For 8 crystals that contain chromium, we report the net spin moments per atom as obtained from calculations with r2SCAN+rVV10, run in the unnamed code. The geometries come from an earlier relaxation with PBE and were kept as they were for the present calculations. Unlike the other columns, the mean atomic mass is not calculated in these runs. It is derived from the formula alone.

| crystal | structure | mean atomic mass (u) | net moment per atom (μB) |
|---|---|---|---|
| NbCr3O8 | Pm | 31.41 | 0.58 |
| Cr3MoO8 | Pm | 31.66 | 0.62 |
| Cr3TeO8 | Pm | 34.30 | 0.50 |
| ZnCrAlS4 | Imma | 38.94 | 0.43 |
| ZrCr2N3 | Immm | 39.54 | 0.90 |
| Zn2Cr3AlS8 | R-3m | 40.73 | 0.64 |
| ZnCr2S4 | spinel | 42.52 | 0.86 |
| Mn3Zn2Cr3C2 | P-4m2 | 47.56 | 1.58 |

As a rule, though not without exceptions, the crystals whose mean atomic mass is higher are also those whose net spin moment per atom is larger. Set against NbCr3O8, ZnCrAlS4 breaks the pattern: with 38.94 u its mean atomic mass is higher than the 31.41 u of NbCr3O8, but with 0.43 μB its net spin moment per atom is smaller than the 0.58 μB of NbCr3O8. With mean atomic masses of 38.94 u and 39.54 u, ZnCrAlS4 and ZrCr2N3 are almost alike in this respect, yet their net spin moments per atom differ clearly, at 0.43 μB and 0.90 μB.